Below are calculated values of the volume per atom and density for 9 crystals of space group Pmc2_1 that contain oxygen. The method is PET-MAD-S 1.6, and the program is UPET. The mean atomic mass in the table was not calculated. It is taken from the formula.

```json
[
  {"crystal": "TaNbO5", "volume per atom (Å³)": 17.90, "density (g/cm³)": 4.69, "mean atomic mass (u)": 51},
  {"crystal": "TaSbO5", "volume per atom (Å³)": 15.47, "density (g/cm³)": 5.87, "mean atomic mass (u)": 55},
  {"crystal": "Zn2SO", "volume per atom (Å³)": 15.28, "density (g/cm³)": 4.86, "mean atomic mass (u)": 45},
  {"crystal": "ZnInNO", "volume per atom (Å³)": 13.82, "density (g/cm³)": 6.31, "mean atomic mass (u)": 53},
  {"crystal": "SrTaNO2", "volume per atom (Å³)": 13.27, "density (g/cm³)": 7.87, "mean atomic mass (u)": 63},
  {"crystal": "MgZn3O4", "volume per atom (Å³)": 11.81, "density (g/cm³)": 5.00, "mean atomic mass (u)": 36},
  {"crystal": "MgZnO2", "volume per atom (Å³)": 11.80, "density (g/cm³)": 4.28, "mean atomic mass (u)": 30},
  {"crystal": "ZnGaNO", "volume per atom (Å³)": 11.65, "density (g/cm³)": 5.88, "mean atomic mass (u)": 41},
  {"crystal": "ZnAlNO", "volume per atom (Å³)": 11.01, "density (g/cm³)": 4.62, "mean atomic mass (u)": 31}
]
```

The volume per atom ranges from 11.01 Å³ for ZnAlNO to 17.90 Å³ for TaNbO5. Most crystals with a higher mean atomic mass also have a larger volume per atom. The rule is not strict.

The tendency fails for SrTaNO2 and TaNbO5. Of the two, SrTaNO2 has the higher mean atomic mass, with 63 u against 51 u. But the volume per atom of SrTaNO2 is smaller: 13.27 Å³ against 17.90 Å³. The volume per atom averages 15.55 Å³ over the 3 crystals that contain tantalum. Over the rest it averages 12.56 Å³. Consider ZnAlNO 11.01 Å³, ZnGaNO 11.65 Å³, ZnInNO 13.82 Å³. Only one element changes, going down its group. The volume per atom grows each time.